## Calculated density of states near the Fermi level, density and volume per atom for crystals of space group R-3m

The values below were calculated, not measured. They cover density of states near the Fermi level, density and volume per atom for 10 crystals of space group R-3m and were obtained with optB88-vdW in VASP 6.6.1. The mean atomic mass came from the formula, not from the calculations.

| crystal | mean atomic mass (u) | DOS within 0.2 eV of the Fermi level (states/eV per atom) | density (g/cm³) | volume per atom (Å³) |
|---|---|---|---|---|
| Ni2H | 39.46 | 1.2 | 8.3 | 7.9 |
| FeCo | 57.39 | 1.2 | 8.5 | 11.2 |
| Zr4TiN5 | 48.28 | 0.4 | 6.9 | 11.6 |
| NiRu | 79.88 | 1.4 | 10.6 | 12.5 |
| AlNi | 42.84 | 0.4 | 5.7 | 12.6 |
| Zn2N | 48.26 | 0.3 | 6.4 | 12.6 |
| Hf2BC | 94.95 | 0.4 | 11.9 | 13.3 |
| Li3Al2 | 14.96 | 0.2 | 1.5 | 16.2 |
| Li3In2 | 50.09 | 0.2 | 4.4 | 19.1 |
| Pb2NCl | 115.96 | 0.1 | 8.4 | 22.8 |

A tendency showed between density of states near the Fermi level and volume per atom: as one rose, the other mostly fell. Against this tendency, NiRu had a higher density of states near the Fermi level than Ni2H (1.4 states/eV per atom and 1.2 states/eV per atom) but a larger volume per atom (12.5 Å³ and 7.9 Å³). Of the crystals listed, 3 contain nickel. Their mean density of states near the Fermi level was 1.0 states/eV per atom, that of the others 0.4 states/eV per atom. In density of states near the Fermi level, the table spanned 0.1 states/eV per atom (Pb2NCl) to 1.4 states/eV per atom (NiRu).